## Calculated mean nearest-neighbour distance, elastic constant C13 and elastic constant C12 for crystals of space group P3m1

This file holds mean nearest-neighbour distance, elastic constant C13 and elastic constant C12 for 9 crystals of space group P3m1. The values come from MACE-MPA-0 calculations run in MACE 0.3.16. The mean atomic mass is given by the formula of each crystal. It is not a result of the calculations. Some of these crystals exist only on paper. The calculations do not show which ones can be made.

| crystal | mean nearest-neighbour distance (Å) | C13 (GPa) | C12 (GPa) | mean atomic mass (u) |
|---|---|---|---|---|
| Zn4Hg4Te3SeS4 | 2.48 | 29.65 | 35.33 | 103.37 |
| LiGaS2 | 2.27 | 23.85 | 35.42 | 35.20 |
| Mg3Hg5SeS7 | 2.54 | 33.88 | 43.04 | 86.20 |
| MgZn4SnO6 | 2.02 | 62.48 | 83.48 | 41.71 |
| Cu2Au4Pd3Sn3 | 2.62 | 69.22 | 85.42 | 132.53 |
| CoCuAg | 2.58 | 63.16 | 113.26 | 76.78 |
| Zn2GeO3 | 2.02 | 45.24 | 114.79 | 41.90 |
| CoNiPdSi6 | 2.33 | 142.67 | 131.39 | 43.62 |
| Zr3Ta2CrC6 | 2.24 | 172.10 | 159.39 | 63.30 |

Crystals with a higher elastic constant C12 mostly have a higher elastic constant C13 as well. There are exceptions. The trend does not hold for Zn2GeO3 and Cu2Au4Pd3Sn3. Elastic constant C12: 114.79 GPa for Zn2GeO3, 85.42 GPa for Cu2Au4Pd3Sn3. Elastic constant C13: 45.24 GPa for Zn2GeO3, 69.22 GPa for Cu2Au4Pd3Sn3. So Zn2GeO3 has the higher elastic constant C12, but its elastic constant C13 is lower. Zr3Ta2CrC6 has the highest elastic constant C12 in the table, 159.39 GPa. Zn4Hg4Te3SeS4 has the lowest elastic constant C12, 35.33 GPa. Mean elastic constant C12: 37.93 GPa for the 3 crystals that contain sulfur, 114.62 GPa for the others.